### Surface energy, density of states near the Fermi level and mean nearest-neighbour distance across films with (110) faces

The table lists surface energy, density of states near the Fermi level and mean nearest-neighbour distance for 9 films with (110) faces. All values were calculated with PBEsol in VASP.

| crystal | crystal structure | film | surface energy (J/m²) | DOS within 0.2 eV of the Fermi level (states/eV per atom) | mean nearest-neighbour distance (Å) |
|---|---|---|---|---|---|
| Ni2AuSn(110) | Heusler | 8.6 Å | 1.2 | 0.632 | 2.59 |
| SrCd(110) | CsCl type | 16.9 Å | 0.6 | 0.857 | 3.37 |
| NiIrSi2(110) | Pmm2 | 8.9 Å | 1.3 | 0.321 | 2.33 |
| V2FeRu(110) | P4/mmm | 6.2 Å | 2.7 | 1.088 | 2.43 |
| Rh(110) | fcc | 10.7 Å | 2.8 | 1.570 | 2.59 |
| ZnNi(110) | P4/mmm | 3.8 Å | 1.8 | 0.534 | 2.42 |
| Ta(110) | bcc | 18.6 Å | 2.6 | 1.300 | 2.80 |
| TaWO4(110) | I4_1md | 4.9 Å | 1.6 | 0.372 | 1.92 |
| HfNbC2(110) | P4/mmm | 9.1 Å | 1.7 | 0.234 | 2.19 |

The trend is positive. A higher density of states near the Fermi level usually comes with a larger mean nearest-neighbour distance. Rh(110) goes against this trend. Its density of states near the Fermi level is higher than that of SrCd(110), 1.570 states/eV per atom against 0.857 states/eV per atom. Yet its mean nearest-neighbour distance is smaller, 2.59 Å against 3.37 Å. At the top of the mean nearest-neighbour distance range is SrCd(110), with 3.37 Å. At the bottom is TaWO4(110), with 1.92 Å.